Crystals of space group Cc and their band gaps

This table gives band gaps for 10 crystals of space group Cc. The values are not measured. They were calculated with PBE, using VASP. Only the mean atomic mass does not come from the calculations. It is computed from the formula. A band gap from PBE is usually smaller than the measured band gap of the same crystal.

```json
[
  {"crystal": "Al2H", "band gap (eV)": 0.0, "mean atomic mass (u)": 18.32},
  {"crystal": "NaH3", "band gap (eV)": 0.0, "mean atomic mass (u)": 6.50},
  {"crystal": "Cs", "band gap (eV)": 0.0, "mean atomic mass (u)": 132.91},
  {"crystal": "BeCd2S3", "band gap (eV)": 1.8, "mean atomic mass (u)": 55.00},
  {"crystal": "H7ClO3", "band gap (eV)": 4.2, "mean atomic mass (u)": 8.23},
  {"crystal": "TaAlP2SO12", "band gap (eV)": 3.5, "mean atomic mass (u)": 29.05},
  {"crystal": "Ga2BAs3", "band gap (eV)": 0.9, "mean atomic mass (u)": 62.50},
  {"crystal": "Na3ScHfSi2SO12", "band gap (eV)": 4.2, "mean atomic mass (u)": 28.63},
  {"crystal": "BeCd2Te3", "band gap (eV)": 1.3, "mean atomic mass (u)": 102.77},
  {"crystal": "AlIn2As3", "band gap (eV)": 0.2, "mean atomic mass (u)": 80.23}
]
```

The mean band gap is 4.0 eV for the 3 crystals that contain oxygen and 0.6 eV for the crystals that do not. Knowing the mean atomic mass of a crystal in this table does not tell us much about its band gap.